Below are 9 point defects in crystals that contain oxygen. For each one, the table shows the gap between filled and empty levels and maximum atomic spin moment that come out of our GAM calculations in VASP 6.6.1. The geometry comes from another method: we relax each crystal structure with HSE06 before computing anything else.

\begin{tabular}{lrrrr}
\hline
crystal & crystal structure & defect & gap between filled and empty levels (eV) & max. spin moment of an atom (μB) \\
\hline
Y2O3 & Ia-3 & far pair of Au dopants, cell of 40 atoms & 0.37 & 0.78 \\
BaTiO3 & R3m & Ge-doped, cell of 35 atoms & 0.78 & 0.68 \\
SrAl4O7 & C2/c & Cd-doped, cell of 48 atoms & 0.54 & 0.50 \\
Ca2PtO4 & Pbam & N-doped, cell of 28 atoms & 0.59 & 0.48 \\
ZnGa2O4 & spinel & Se-doped, cell of 28 atoms & 0.64 & 0.43 \\
TiBi2O5 & Cmc2\_1 & P-doped, cell of 32 atoms & 0.66 & 0.37 \\
NbAlO4 & C2/m & P-doped, cell of 48 atoms & 0.97 & 0.36 \\
Al2O3 & C2/m & P-doped, cell of 60 atoms & 0.47 & 0.31 \\
ZrSiO4 & I4\_1/a & Sb-doped, cell of 48 atoms & 0.18 & 0.27 \\
\hline
\end{tabular}

Of all these crystals, Sb-doped ZrSiO4 shows the smallest gap between filled and empty levels at 0.18 eV, while P-doped NbAlO4 reaches 0.97 eV, the largest gap between filled and empty levels here. If we plot maximum atomic spin moment against gap between filled and empty levels for these crystals, we get no clear pattern.